**The band gap and mean nearest-neighbour distance of films that contain oxygen**

Using VASP 6.6.1 with PBEsol, the band gap and mean nearest-neighbour distance were calculated for 12 films that contain oxygen, and the table below gives the values.

\begin{tabular}{lrrrr}
\hline
crystal & crystal structure & film & band gap (eV) & mean nearest-neighbour distance (Å) \\
\hline
LuOF(0001) & R-3m & 18.6 Å & 4.48 & 2.259 \\
ZrHfO4(010) & – & 10 Å, O at the surface & 3.42 & 2.052 \\
Y2HfO5(001) & Cmcm & 16.1 Å & 3.15 & 2.088 \\
TaAlO4(001) & P2/c & 9.8 Å & 2.96 & 1.866 \\
LaVO4(110) & I4\_1/amd & 10.5 Å & 2.90 & 1.829 \\
Mg2ZnO3(001) & I4/mmm & 12.7 Å & 2.18 & 2.098 \\
MgZnO2(010) & Cm & 4.9 Å & 2.13 & 1.902 \\
In2O3(010) & Pbcn & 11.1 Å & 0.32 & 2.117 \\
Zr3W2O10(110) & – & 7 Å, W at the surface & 0.30 & 1.943 \\
LaO(110) & rock salt & 5.4 Å & 0.00 & 2.467 \\
TiNbO4(100) & Imm2 & 5.9 Å & 0.00 & 1.852 \\
Mg4Sb2O(001) & I4/mmm & 7.2 Å & 0.00 & 2.419 \\
\hline
\end{tabular}

Comparing band gap with mean nearest-neighbour distance across the table reveals no clear pattern. LaO(110) has the largest mean nearest-neighbour distance in the table, 2.467 Å, and LaVO4(110) the smallest mean nearest-neighbour distance, 1.829 Å.